Mean nearest-neighbour distance and density of crystals of space group R-3m

Using UPET with PET-OMat-S, the mean nearest-neighbour distance and density were calculated for 15 crystals of space group R-3m, and the results are collected in the table below. The mean atomic mass does not come from the calculations, since it is fixed by the chemical formula.

```
crystal     mean nearest-neighbour distance (Å)  density (g/cm³)  mean atomic mass (u)
Si7Sn                                     2.406            2.984                 39.41
AgPt                                      2.822           15.344                151.48
InP                                       2.411            4.542                 72.90
AlGaCu                                    2.494            5.479                 53.42
Sr2NCl                                    2.763            3.957                 56.17
Li2Cr3TeO8                                2.041            4.435                 30.39
FeCoSi4                                   2.330            4.840                 37.85
MgCN2                                     1.480            2.384                 16.08
Y2Al3Fe                                   2.844            4.566                 52.43
MnAl2Pt4Ru                                2.581           13.692                123.79
Zn6AgAu                                   2.706            9.269                 87.14
AgInTe2                                   3.009            7.162                119.47
V2Si3CN4                                  1.913            4.648                 25.42
NiAu                                      2.677           14.614                127.83
Ti3NbN4                                   2.135            6.096                 36.57
```

Of the crystals in the table, AgInTe2 has the largest mean nearest-neighbour distance, at 3.009 Å, and MgCN2 has the smallest mean nearest-neighbour distance, at 1.480 Å. There is a general tendency for the mean atomic mass and the mean nearest-neighbour distance to rise together, so a higher mean atomic mass usually comes with a larger mean nearest-neighbour distance. MnAl2Pt4Ru departs from this tendency: its mean atomic mass is higher than that of Y2Al3Fe (123.79 u against 52.43 u), yet its mean nearest-neighbour distance is smaller (2.581 Å against 2.844 Å).